## Screening of elemental crystals by Fermi velocity and density of states near the Fermi level

Here are 8 elemental crystals with their Fermi velocity and density of states near the Fermi level. Every value was computed with rev-vdW-DF2, and the runs were done in VASP. The geometries used here come from an earlier relaxation with PBEsol.

| crystal | mean Fermi velocity (×10⁵ m/s) | DOS within 0.2 eV of the Fermi level (states/eV per atom) |
|---|---|---|
| Cu (fcc) | 11.186 | 0.29 |
| Li (R-3m) | 7.674 | 0.50 |
| Nb (bcc) | 5.727 | 1.48 |
| Co (fcc) | 3.696 | 1.16 |
| Lu (R-3m) | 2.808 | 1.40 |
| Y (R-3m) | 2.724 | 1.53 |
| Y (hcp) | 2.578 | 1.95 |
| Sc (R-3m) | 2.057 | 1.85 |

At the top of the range, the Fermi velocity of Cu is highest, at 11.186 ×10⁵ m/s. At the bottom sits Sc, with 2.057 ×10⁵ m/s. On the whole, the density of states near the Fermi level and the Fermi velocity run against each other: where the density of states near the Fermi level is higher, the Fermi velocity tends to be lower. Not every crystal fits, though. Nb has a density of states near the Fermi level of 1.48 states/eV per atom against 1.16 states/eV per atom for Co, but its Fermi velocity, at 5.727 ×10⁵ m/s, is higher than the 3.696 ×10⁵ m/s of Co.